For 16 crystals of space group Cmmm that contain oxygen, the bulk modulus, Debye temperature, longitudinal speed of sound and lattice parameter a were calculated with CHGNet 0.3.0 using the chgnet package, and the results are given below.

| crystal | bulk modulus (GPa) | elastic Debye temperature (K) | longitudinal speed of sound (km/s) | a (Å) |
|---|---|---|---|---|
| W2SnO8 | 236 | 522.51 | 6.96 | 6.42 |
| TaW2O8 | 237 | 497.13 | 6.63 | 6.52 |
| TaSbO4 | 160 | 341.88 | 5.47 | 7.13 |
| HfTi2NbO8 | 181 | 489.18 | 6.73 | 6.70 |
| NbGaSe2O2 | 83 | 270.89 | 4.49 | 6.90 |
| TaRuO4 | 185 | 320.01 | 5.35 | 6.61 |
| HfSnO4 | 172 | 427.12 | 5.81 | 6.83 |
| SnSiO4 | 213 | 591.48 | 7.53 | 6.36 |
| HfTi2TaO8 | 180 | 443.97 | 6.16 | 6.67 |
| Re2MoO9 | 142 | 502.39 | 6.64 | 7.39 |
| NbW2O8 | 241 | 530.67 | 7.15 | 6.52 |
| GeSnO4 | 180 | 487.23 | 6.52 | 6.56 |
| TaSO | 153 | 281.24 | 4.94 | 6.74 |
| VCoO4 | 63 | 391.61 | 4.60 | 6.24 |
| VGaO4 | 155 | 549.08 | 6.95 | 6.33 |
| MoTe2O9 | 116 | 547.69 | 6.96 | 7.37 |

A higher longitudinal speed of sound is, as a rule, accompanied by a higher Debye temperature. Compare TaRuO4 and VCoO4: the longitudinal speed of sound is 5.35 km/s for TaRuO4 and 4.60 km/s for VCoO4, while the Debye temperature is 320.01 K and 391.61 K. So the crystal with the higher longitudinal speed of sound here has the lower Debye temperature. Splitting the table gives a mean longitudinal speed of sound of 6.91 km/s for the 3 crystals that contain tungsten and 6.01 km/s for all others.